# Calculated density, volume per atom and band gap for crystals of space group Pnma

VASP 6.6.1 was used with PBE to calculate density, volume per atom and band gap. The calculations cover 12 crystals of space group Pnma. The table below gives the results.

| crystal | density (g/cm³) | volume per atom (Å³) | band gap (eV) |
|---|---|---|---|
| CoB | 7.487 | 7.7 | 0.00 |
| CrP | 5.687 | 12.1 | 0.00 |
| CoGe | 8.249 | 13.2 | 0.00 |
| Na2O | 2.502 | 13.7 | 1.77 |
| Rh2Sn | 11.120 | 16.2 | 0.00 |
| HfNbP | 9.755 | 17.2 | 0.00 |
| Na2S | 1.996 | 21.6 | 2.15 |
| AgSe | 6.653 | 23.3 | 0.44 |
| SrSnSe3 | 5.188 | 28.4 | 0.43 |
| KNaSe | 2.705 | 28.9 | 2.01 |
| BaCl2 | 3.797 | 30.4 | 5.15 |
| CaHfTe3 | 6.424 | 31.1 | 0.35 |

The band gap and the density mostly move in opposite directions. Where the band gap is larger, the density is usually lower. Compare AgSe with CrP. The band gap is 0.44 eV for AgSe and 0.00 eV for CrP, so it is larger for AgSe. The density is 6.653 g/cm³ for AgSe and 5.687 g/cm³ for CrP, which is higher for AgSe.

Band gaps calculated with PBE are usually smaller than measured ones.